Calculated effective hole mass, density, bulk modulus and mean nearest-neighbour distance: crystals of space group F-43m

The following 12 crystals of space group F-43m are listed with their effective hole mass, density, bulk modulus and mean nearest-neighbour distance, as calculated in VASP with PBEsol.

\begin{tabular}{lrrrr}
\hline
crystal & hole mass (mₑ) & density (g/cm³) & bulk modulus (GPa) & mean nearest-neighbour distance (Å) \\
\hline
Y4MgZnS8 & 0.55 & 3.545 & 69.4 & 2.50 \\
BaSrZnTeO6 & 1.09 & 6.543 & 135.4 & 2.14 \\
Mg4TiSiO8 & 2.14 & 3.580 & 170.7 & 1.83 \\
MgZrAlIr & 0.62 & 8.501 & 150.5 & 2.77 \\
HfSi5N8 & 1.35 & 5.589 & 275.0 & 1.86 \\
MgZnAl4Te8 & 0.41 & 5.198 & 52.2 & 2.72 \\
CaY4CdSe8 & 0.48 & 4.673 & 54.2 & 2.74 \\
LiTiAlPd & 1.19 & 5.534 & 125.9 & 2.64 \\
BaSrTaAlO6 & 1.14 & 7.226 & 179.8 & 2.11 \\
MgZnAl4Se8 & 0.55 & 4.565 & 70.8 & 2.51 \\
BaSrTiSnO6 & 1.06 & 6.226 & 167.1 & 2.15 \\
Li2CuSb & 0.14 & 5.405 & 58.9 & 2.71 \\
\hline
\end{tabular}

As a tendency, effective hole mass is larger in crystals whose bulk modulus is higher. Against the tendency: bulk modulus 167.1 GPa for BaSrTiSnO6 and 125.9 GPa for LiTiAlPd, effective hole mass 1.06 mₑ and 1.19 mₑ. The effective hole mass of BaSrTiSnO6 is thus smaller despite its higher bulk modulus.

The mean bulk modulus is 82.0 GPa among the 4 crystals that contain zinc and 147.8 GPa among the others. The bulk modulus of HfSi5N8, 275.0 GPa, is the highest in the table. That of MgZnAl4Te8, 52.2 GPa, is the lowest.